Minimum direct gaps of crystals of four elements

Here we look at 15 crystals of four elements. Their minimum direct gaps were calculated with PBE in GPAW 26.7.0 and are given in the table. The crystal structures had been relaxed with PBEsol before these calculations. Note for the mean atomic mass: it comes from the formula alone, not from the calculations.

```
crystal      structure  mean atomic mass (u)  minimum direct gap (eV)
GaInCu2S4          I-4                  55.0                    0.490
NaGaTeS            R3m                  63.1                    0.952
Li2ZnCdP2          R3m                  42.3                    1.051
AlGa4InP6           R3                  50.5                    1.361
ZnAl2Te2Se2         C2                  76.1                    1.504
Al3Ga2As3P2         Cm                  50.7                    1.769
La2YAlO6        P4/mmm                  49.0                    1.814
Ti2TlSbO6         Amm2                  51.8                    1.954
Na2NbNO6           R32                  24.9                    2.177
SrTi2GeO6         P4mm                  35.2                    2.449
Ba2TaBiO6          R-3                  76.1                    2.505
CaTaSbO6         F-43m                  48.8                    3.263
YTaSi2O8         I-4m2                  37.8                    3.670
BaCaHf2O6         Amm2                  63.0                    3.961
Cs2YAgCl6        Fm-3m                  67.5                    4.112
```

The minimum direct gap spans from 0.490 eV for GaInCu2S4 to 4.112 eV for Cs2YAgCl6. Sorting by mean atomic mass leaves the minimum direct gap without a clear pattern. The mean atomic mass is almost identical for La2YAlO6 and CaTaSbO6, 49.0 u against 48.8 u, yet their minimum direct gaps differ clearly, 1.814 eV against 3.263 eV. The mean minimum direct gap is 1.143 eV for the 4 crystals that contain gallium and 2.587 eV for those that do not.